Results for crystals that contain lutetium: formation energy and density

Here we summarize LDA calculations in VASP of the formation energy and density for 14 crystals that contain lutetium. With LDA, expect volumes slightly below the measured values and therefore densities slightly above them.

| crystal | structure | formation energy (eV/atom) | density (g/cm³) |
|---|---|---|---|
| LuScAlN3 | Imm2 | −1.875 | 7.4 |
| CsLuCuO3 | Imm2 | −1.915 | 8.1 |
| LuAl2GaO6 | R3 | −3.209 | 6.8 |
| Sr2LuNbO6 | Amm2 | −3.463 | 6.5 |
| LuYN2 | P4/mmm | −2.178 | 9.1 |
| CsLuFeO3 | Imm2 | −1.969 | 8.0 |
| LuYTa2O8 | P2 | −3.702 | 9.1 |
| ThLuAl6 | P-6m2 | −0.384 | 6.1 |
| LuFe4P12 | Im-3 | −0.769 | 5.7 |
| Lu2SiGe | Pmn2_1 | −0.890 | 9.6 |
| LuScAl2O6 | I-42m | −3.607 | 6.6 |
| LuTaO4 | I-4m2 | −3.636 | 8.5 |
| LuSc2AlO6 | R3 | −3.786 | 6.0 |
| LuAuGe | P6_3mc | −0.830 | 13.0 |

The formation energy spans from −3.786 eV/atom for LuSc2AlO6 to −0.384 eV/atom for ThLuAl6. We see no clear trend linking the formation energy to the density in this set. The 8 crystals that contain oxygen have a mean formation energy of −3.161 eV/atom, and the others one of −1.154 eV/atom.